The table lists the effective hole mass and density of 16 crystals of four elements, all calculated with MS2 in VASP 6.6.1.

```
crystal	structure	hole mass (mₑ)	density (g/cm³)
YSc3AlN5	Cm	0.44	4.621
Mg2HgPbSe4	P3m1	0.30	5.388
Zr2HfSiO8	C2/m	2.39	6.307
Al2BSb2As	P3m1	0.24	4.533
CsSnBrCl2	P4/mmm	0.07	3.698
Si5GeSnC5	R3	0.61	4.314
Li2TaNbO6	P4/m	1.74	5.647
Sr2TiPbO6	Amm2	1.24	6.267
Lu2YSc3O9	P3m1	1.02	6.628
ScAl2In3N6	P31m	0.53	5.390
AlGaSbAs	R3m	0.15	4.739
AlGaAsP	R3m	0.27	3.914
ZrSi2GeO8	C2/m	1.51	5.106
ScAl2In2N5	R3m	0.78	4.990
Al3GaSb2As2	Pm	0.32	4.383
Sr2ZrHfO6	C2/m	2.09	6.535
```

Crystals with a larger effective hole mass tend to have a higher density as well, though not in every case. Compare Si5GeSnC5 and Mg2HgPbSe4. The effective hole mass of Si5GeSnC5 is larger (0.61 mₑ against 0.30 mₑ), but its density is lower (4.314 g/cm³ against 5.388 g/cm³). Averaged over the 6 crystals that contain oxygen, the density is 6.082 g/cm³, against 4.597 g/cm³ for the rest. The density spans from CsSnBrCl2, at 3.698 g/cm³, to Lu2YSc3O9, at 6.628 g/cm³.